Volume per atom and density computed for crystals that contain silicon

For 8 crystals that contain silicon, the table reports the volume per atom and density, computed at the RPBE+D3 level in GPAW. Mean atomic masses are derived from the formulas and do not depend on the calculations.

| crystal | volume per atom (Å³) | density (g/cm³) | mean atomic mass (u) |
|---|---|---|---|
| SiPbP2 (P3m1) | 26.6 | 4.64 | 74 |
| SiSnC2 (R3m) | 13.3 | 5.32 | 43 |
| Si2SnC3 (P3m1) | 12.7 | 4.58 | 35 |
| Be2Si (antifluorite) | 12.1 | 2.12 | 15 |
| SiC (Cm) | 10.6 | 3.14 | 20 |
| SiC (WC type) | 9.1 | 3.66 | 20 |
| SiC (NiAs type) | 8.5 | 3.93 | 20 |
| SiO2 (rutile) | 8.1 | 4.10 | 20 |

Of the crystals listed, SiSnC2 has the highest density (5.32 g/cm³) and Be2Si the lowest (2.12 g/cm³). A higher mean atomic mass goes, for most of the crystals, with a higher density.

One case that departs from this is SiPbP2, whose mean atomic mass of 74 u exceeds the 43 u of SiSnC2, while its density of 4.64 g/cm³ is lower than the 5.32 g/cm³ of SiSnC2. Although its atoms are heavier, SiPbP2 is the less dense of the two, because they take up more room: 26.6 Å³ per atom against 13.3 Å³ for SiSnC2.